Calculations with r2SCAN, carried out in VASP, gave the electron affinity, band gap and ionisation energy of 9 films that contain silicon shown in the table. The geometries used here were taken from earlier relaxations with PBEsol.

```
crystal         crystal structure              film  electron affinity (eV)  band gap (eV)  ionisation energy (eV)
Si5C(100)                   I-4m2   7.1 Å, H-capped                   3.888          0.280                     4.2
TiSiC2(11-20)                P3m1             4.9 Å                   3.741          0.610                     4.4
Si3GeSn2(010)                Imm2   8.3 Å, H-capped                   3.662          0.884                     4.5
Si3Ge(11-20)                  R3m   9.7 Å, H-capped                   3.510          1.258                     4.8
SiGe(001)                    C2/c  13.9 Å, H-capped                   3.683          1.190                     4.9
MgSiN2(11-20)                P3m1             7.7 Å                   2.818          2.123                     4.9
Si2GeSn(11-20)                R3m   4.1 Å, H-capped                   2.898          2.272                     5.2
MgSiAs2(110)                I-42d            12.6 Å                   4.310          1.183                     5.5
ZnSiO3(100)                  C2/m            11.8 Å                   4.625          2.019                     6.6
```

Of the crystals in the table, Si2GeSn(11-20) had the largest band gap (2.272 eV) and Si5C(100) the smallest band gap (0.280 eV). The band gap tended to be larger where the ionisation energy was higher, with some exceptions. The trend was broken by MgSiAs2(110) and MgSiN2(11-20): although the ionisation energy was higher for MgSiAs2(110) (5.5 eV) than for MgSiN2(11-20) (4.9 eV), the band gap of MgSiAs2(110) was smaller, at 1.183 eV against 2.123 eV.